Listed here are 13 crystals with the cubic perovskite structure with their bulk modulus, lattice parameter a and shear modulus, as calculated with MACE-MPA-0 in MACE.

| crystal | bulk modulus (GPa) | a (Å) | shear modulus (GPa) |
|---|---|---|---|
| CsPbBr3 | 20.93 | 6.0128 | 7.96 |
| CsPbCl3 | 21.43 | 5.7518 | 9.86 |
| SrHfSe3 | 63.63 | 5.1950 | 26.57 |
| BaHfS3 | 69.40 | 4.9944 | 37.27 |
| PaBaO3 | 103.60 | 4.4818 | 51.60 |
| CsMnF3 | 53.90 | 4.4082 | 30.85 |
| BaPbO3 | 97.01 | 4.3514 | 54.32 |
| BaSnO3 | 132.89 | 4.1841 | 83.01 |
| BaNbO3 | 156.26 | 4.1509 | 71.47 |
| SrRuO3 | 170.52 | 3.9812 | 58.30 |
| BaSiO3 | 180.03 | 3.8439 | 100.85 |
| AlBiO3 | 194.77 | 3.8066 | 103.06 |
| CaSiO3 | 224.64 | 3.6025 | 169.82 |

Where one crystal has a larger lattice parameter a than another, its shear modulus is usually lower. BaSnO3 has a larger lattice parameter a than SrRuO3 (4.1841 Å against 3.9812 Å), yet its shear modulus is higher: 83.01 GPa against 58.30 GPa. Taking only the 8 crystals that contain oxygen, I get a mean lattice parameter a of 4.0503 Å. For the rest the mean is 5.2724 Å. No crystal here exceeds the lattice parameter a of CsPbBr3, which is 6.0128 Å, and none falls below that of CaSiO3, which is 3.6025 Å.